**Summary of band gaps across crystals of four elements**

For 15 crystals of four elements, the table lists band gaps. These are calculated values, obtained with PW91 in GPAW. I should mention that the crystal structures were relaxed beforehand with PBE, not with the method used here. I worked out the mean atomic mass from each formula, so it isn't a product of the calculations.

| crystal | band gap (eV) | mean atomic mass (u) |
|---|---|---|
| GeBiSbS4 (I-4m2) | 0.00 | 75.94 |
| Si3Ge2PbC2 (Pm) | 0.00 | 57.59 |
| GeSnSb2Te5 (Cm) | 0.00 | 119.21 |
| Ca2ZnCdSe4 (P4/mmm) | 0.00 | 71.73 |
| HfSi2Ge2C (P3m1) | 0.00 | 65.32 |
| AlCoNiCu (F-43m) | 0.00 | 52.04 |
| Zn2Hg3PbS6 (P3m1) | 0.22 | 94.34 |
| SnPb5Se2S4 (C2/m) | 0.25 | 120.07 |
| AlFeBi2O6 (R-3) | 0.78 | 59.68 |
| AlGa4InN6 (P3m1) | 0.95 | 42.06 |
| Zn5BeTeS5 (P3m1) | 1.03 | 51.98 |
| Li2TaAsO6 (R3) | 2.67 | 36.57 |
| KLaZr2O6 (P4/mmm) | 3.05 | 45.64 |
| NaMgVO4 (Cmcm) | 3.48 | 23.18 |
| LiCNO (Cm) | 4.83 | 12.24 |

If you take the 5 crystals that contain oxygen, their mean band gap comes to 2.96 eV, against 0.24 eV for the remainder. In most cases a higher mean atomic mass goes with a smaller band gap, although there are exceptions. The trend breaks down for SnPb5Se2S4 and Si3Ge2PbC2. Although SnPb5Se2S4 has the higher mean atomic mass of the two (120.07 u and 57.59 u), its band gap is larger than that of Si3Ge2PbC2 (0.25 eV and 0.00 eV).

With PW91, calculated band gaps usually fall short of the measured ones.